For 13 films with (010) faces I computed the electron affinity, ionisation energy and minimum direct gap with HSE06@PBE in GPAW. The table gives the results. Before these calculations, the structures were relaxed with r2SCAN.

| crystal | crystal structure | film | electron affinity (eV) | ionisation energy (eV) | minimum direct gap (eV) |
|---|---|---|---|---|---|
| LaCO(010) | C2/m | 4.0 Å | 0.81 | 5.8 | 5.22 |
| LaLuO3(010) | P2_1/m | 5.6 Å | 1.22 | 5.1 | 4.08 |
| CaCl2(010) | Pnnm | 16.2 Å | 1.98 | 8.8 | 6.91 |
| MgSiN2(010) | Pna2_1 | 16.2 Å | 2.02 | 6.4 | 4.60 |
| CsGeBr2Cl(010) | Cm | 8.0 Å | 2.49 | 6.5 | 3.98 |
| AlBN2(010) | Cm | 5.3 Å | 2.65 | 5.9 | 3.36 |
| GeSnN2(010) | Ima2 | 7.7 Å | 3.04 | 4.9 | 2.53 |
| NaMoO3F(010) | P2_1/m | 3.7 Å | 3.48 | 9.2 | 5.72 |
| Al3AsPN(010) | Imm2 | 7.4 Å | 3.69 | 5.2 | 1.52 |
| MgCdHgTe3(010) | Imm2 | 9.2 Å | 3.74 | 5.7 | 1.99 |
| AlIn2Sb2As(010) | Imm2 | 19.8 Å | 4.00 | 4.8 | 0.83 |
| AlAgO2(010) | Pna2_1 | 3.4 Å | 4.32 | 7.3 | 3.00 |
| AlGaInP3(010) | Cm | 5.9 Å | 4.62 | 5.9 | 1.56 |

Crystals with a larger minimum direct gap mostly have a smaller electron affinity. One exception is NaMoO3F(010): its minimum direct gap is larger than that of LaLuO3(010) (5.72 eV against 4.08 eV), yet its electron affinity is larger (3.48 eV against 1.22 eV). Averaged over the 5 crystals that contain aluminium, the minimum direct gap is 2.05 eV, against 4.38 eV for the rest. Of all entries, CaCl2(010) shows the largest minimum direct gap, at 6.91 eV, while the smallest minimum direct gap belongs to AlIn2Sb2As(010), at 0.83 eV.